Elastic constant C11, mean nearest-neighbour distance and bulk modulus for a set of crystals of space group R-3m that contain silicon: calculated values

The table below lists the elastic constant C11, mean nearest-neighbour distance and bulk modulus of 10 crystals of space group R-3m that contain silicon, calculated with PET-OMat-S in UPET.

| crystal | C11 (GPa) | mean nearest-neighbour distance (Å) | bulk modulus (GPa) |
|---|---|---|---|
| Si5SnN8 | 560.1 | 1.85 | 252.7 |
| ZrSi3Ge2N8 | 477.0 | 1.92 | 212.0 |
| InFe6Si | 239.2 | 2.39 | 128.6 |
| Ni2PtSi4 | 226.6 | 2.37 | 160.2 |
| CoNiMo2Si2 | 200.7 | 2.42 | 179.2 |
| TiWSi2 | 199.7 | 2.52 | 136.0 |
| TiTaSi2 | 183.9 | 2.55 | 127.1 |
| LaCu2Si | 162.9 | 2.59 | 85.1 |
| LaCo2Si | 149.7 | 2.49 | 79.9 |
| SiSn4 | 72.5 | 2.73 | 38.7 |

Crystals with a larger mean nearest-neighbour distance tend to have a lower elastic constant C11, although the relation is not strict. The tendency does not hold for TiTaSi2 and LaCo2Si: with 2.55 Å the mean nearest-neighbour distance of TiTaSi2 is larger than the 2.49 Å of LaCo2Si, while the elastic constant C11 of TiTaSi2, 183.9 GPa, is higher than that of LaCo2Si, 149.7 GPa.